## A computational survey of ionisation energy, electron affinity and minimum direct gap in sheets that contain chlorine

For 6 sheets that contain chlorine, the ionisation energy, electron affinity and minimum direct gap were determined by calculation. The method was r2SCAN+rVV10 and the code was VASP.

| crystal | form | ionisation energy (eV) | electron affinity (eV) | minimum direct gap (eV) |
|---|---|---|---|---|
| Bi2BrClO2 | single layer | 7.59 | 4.6 | 3.577 |
| GaTeCl | single layer | 6.80 | 4.1 | 2.855 |
| ZrNCl | single layer | 6.93 | 4.7 | 2.454 |
| Mg3ICl5 | single layer | 7.52 | 1.7 | 5.819 |
| ScTeCl | single layer | 7.26 | 5.0 | 2.385 |
| Sc2CCl2 | 3 layers | 6.13 | 5.0 | 1.425 |

On the whole, the data show an inverse tendency, with a smaller electron affinity mostly found alongside a larger minimum direct gap. One exception is Bi2BrClO2 relative to GaTeCl. The minimum direct gap is 3.577 eV for Bi2BrClO2 and 2.855 eV for GaTeCl, but the electron affinity of Bi2BrClO2, 4.6 eV, is larger than the 4.1 eV of GaTeCl.